Calculated band gap, formation energy and density of crystals of space group Amm2 that contain tellurium

Below, 15 crystals of space group Amm2 that contain tellurium are listed together with their band gap, formation energy and density. All values were obtained from calculations with PBE in VASP.

```
crystal        band gap (eV)  formation energy (eV/atom)  density (g/cm³)
Cd2TeSe                0.000                      -0.372            6.259
Na2Au2TeSe             0.000                      -0.541            6.829
Li6SbPTe8              0.000                      -0.452            4.308
CsRbCa2Y2Te6           1.426                      -1.329            4.147
Mg4TeS3                1.610                      -1.232            2.603
Cd4TeSe2S              0.160                      -0.559            5.242
K6SbPTe8               0.323                      -0.638            3.669
Sc3Hf3FeTe2            0.000                      -0.531            8.505
Cd4TeS3                0.228                      -0.554            4.912
Hg2TeSe                0.000                      -0.022            8.695
Sc3ZrHf2FeTe2          0.000                      -0.563            7.771
MgCdHg2Te3S            0.000                      -0.419            5.937
Ga2In6Te7S             0.000                      -0.303            5.736
Mg3Cd5Te8              1.152                      -0.613            4.833
Zn2TeSe                0.000                      -0.308            5.942
```

In most cases, the band gap is smaller where the formation energy is higher. The tendency is not followed by Cd4TeS3 and Sc3ZrHf2FeTe2. Although the formation energy of Cd4TeS3 is higher (-0.554 eV/atom against -0.563 eV/atom), its band gap is larger than that of Sc3ZrHf2FeTe2 (0.228 eV against 0.000 eV).

Whether each of these crystals can actually be made is not established by such calculations. Some of them are known only on paper.